The following entries cover 11 crystals that contain boron. Their minimum direct gaps are calculated values, obtained with HSE06 in the unnamed plane-wave code. The geometries were taken from an earlier relaxation with r2SCAN+rVV10. The mean atomic mass requires no calculation beyond the formula itself.

```
crystal           minimum direct gap (eV)  mean atomic mass (u)
BN (zinc blende)                    10.60                    12
BN (wurtzite)                        9.96                    12
BN (P6_3/mmc)                        6.02                    12
BN (Fmm2)                            5.92                    12
BN (P-6m2)                           5.86                    12
AlBN2 (P-3m1)                        3.37                    16
GaB2PN2 (Amm2)                       1.68                    25
GaBP2 (P-6m2)                        1.27                    36
GaB2As2P (Amm2)                      0.85                    45
Al3B5P2N6 (P3m1)                     0.55                    18
Ga3B5P2N6 (P3m1)                     0.38                    26
```

- At one end of the range stands BN (zinc blende), with a minimum direct gap of 10.60 eV. At the other stands Ga3B5P2N6, with 0.38 eV.
- The minimum direct gap and the mean atomic mass broadly move in opposite directions: where the former is larger, the latter is usually lower.
- Compared with Al3B5P2N6, GaBP2 has the larger minimum direct gap (1.27 eV against 0.55 eV) and yet the higher mean atomic mass (36 u against 18 u).
- Averaged over the 5 crystals that contain phosphorus, the minimum direct gap is 0.95 eV. The remaining crystals average 6.96 eV.